## Distance to the site's neighbours, change in volume per atom and substitution energy of selenium-doped crystals

This table contains calculated values of distance to the site's neighbours, change in volume per atom and substitution energy for 17 selenium-doped crystals. The calculations used MACE-MPA-0 and were carried out in MACE.

```
crystal    crystal structure                                                                defect  mean distance to neighbours (Å)  change in volume (%)  substitution energy (eV)
TaC                  WC type                                            Se-doped, cell of 36 atoms                            2.473                 2.881                       0.9
Si2GeN4                   Pm                                            Se-doped, cell of 28 atoms                            2.245                 3.958                       4.1
LaFe4P12                Im-3                                            Se-doped, cell of 34 atoms                            2.387                 0.966                       0.6
Ge3N4                  I-43d                                            Se-doped, cell of 28 atoms                            2.363                 5.542                       2.3
CdHgS2                Pna2_1                                            Se-doped, cell of 32 atoms                            2.681                 0.843                       0.0
GaInP2                    Cm                                            Se-doped, cell of 36 atoms                            2.540                 1.038                       0.0
AlIn3Sb3N                R3m  Se-doped, +1.2% biaxial strain in the (0001) plane, cell of 32 atoms                            2.544                 2.714                      -1.4
LiTaO3                   R3c                                            Se-doped, cell of 40 atoms                            2.454                 5.729                       6.2
AlAgO2                  R-3m                                            Se-doped, cell of 52 atoms                            2.371                 2.933                       5.0
Cs2LiCl3                Cmcm                                            Se-doped, cell of 24 atoms                            2.560                 2.726                       3.0
B6As                    R-3m                                            Se-doped, cell of 28 atoms                            2.045                -0.444                      -0.2
ZrSiO4              I4_1/amd                                            Se-doped, cell of 48 atoms                            2.106                 2.961                       6.2
CuPN2                  I-42d                                            Se-doped, cell of 40 atoms                            2.197                 4.347                       2.9
MgZn3O4                 P3m1                                            Se-doped, cell of 32 atoms                            2.361                 4.628                       3.5
LiFeP                 P4/nmm                                            Se-doped, cell of 24 atoms                            2.344                 0.950                       0.4
ZnS              zinc blende                                            Se-doped, cell of 32 atoms                            2.449                 1.044                       0.3
Sr2H3I                 P-3m1                                            Se-doped, cell of 24 atoms                            3.705                -1.408                      -0.1
```

Change in volume per atom ranges from -1.408 % for Se-doped Sr2H3I to 5.729 % for Se-doped LiTaO3. Crystals with a larger change in volume per atom mostly have a higher substitution energy as well. Se-doped Ge3N4 and Se-doped AlAgO2 deviate from this tendency. Se-doped Ge3N4 has the larger change in volume per atom of the two (5.542 % against 2.933 %), yet its substitution energy is lower than that of Se-doped AlAgO2 (2.3 eV against 5.0 eV). Se-doped AlIn3Sb3N and Se-doped LiFeP also run counter to the tendency. Of the two, Se-doped AlIn3Sb3N has the larger change in volume per atom (2.714 % versus 0.950 %), while its substitution energy is lower (-1.4 eV versus 0.4 eV). A close match in change in volume per atom between Se-doped TaC and Se-doped AlAgO2 (2.881 %, 2.933 %) is accompanied by a clear difference in substitution energy (0.9 eV, 5.0 eV). All defects are treated as neutral, with energies given for exchange of atoms with the pure elements.